# Shear modulus, elastic constant C44 and minimum optical phonon frequency of selected crystals of the Cu3Au type

The table lists the shear modulus, elastic constant C44 and minimum optical phonon frequency of 15 crystals of the Cu3Au type, calculated at the CHGNet 0.3.0 level with the chgnet package. The mean atomic mass listed in the table is derived from the composition rather than from the calculations.

| crystal | shear modulus (GPa) | mean atomic mass (u) | C44 (GPa) | min. optical phonon at Γ (cm⁻¹) |
|---|---|---|---|---|
| GaNi3 | 34.61 | 61.45 | 53.4 | 125.9 |
| Cu3Pd | 30.08 | 74.26 | 48.5 | 105.1 |
| NbRu3 | 17.32 | 99.03 | 48.3 | 43.8 |
| Ni3Ge | 33.57 | 62.18 | 47.0 | 101.0 |
| Ni3Sb | 37.94 | 74.46 | 43.5 | 88.0 |
| ZnPt3 | 28.75 | 162.66 | 35.2 | 65.2 |
| AlPt3 | 28.82 | 153.06 | 30.6 | 41.8 |
| InPt3 | 19.58 | 175.01 | 30.1 | 70.6 |
| Ag3Au | 17.47 | 130.15 | 22.7 | 67.6 |
| ZnAg3 | 15.09 | 97.25 | 21.1 | 78.9 |
| MgAg3 | 13.66 | 86.98 | 20.4 | 72.6 |
| GaPt3 | 14.35 | 163.74 | 13.0 | 19.1 |
| Ag3Hg | 9.93 | 131.05 | 12.8 | 37.5 |
| Mg3Cd | 7.26 | 46.33 | 9.9 | 49.7 |
| LuIn3 | 5.52 | 129.86 | 7.3 | 33.3 |

The shear modulus generally follows the elastic constant C44, being higher in crystals whose elastic constant C44 is higher. One departure from the trend concerns NbRu3 and AlPt3: the elastic constant C44 of NbRu3 is higher (48.3 GPa versus 30.6 GPa), yet its shear modulus (17.32 GPa) is lower than that of AlPt3 (28.82 GPa). Crystals that contain nickel, 3 in number, show a mean elastic constant C44 of 48.0 GPa, whereas the others show a mean of 25.0 GPa.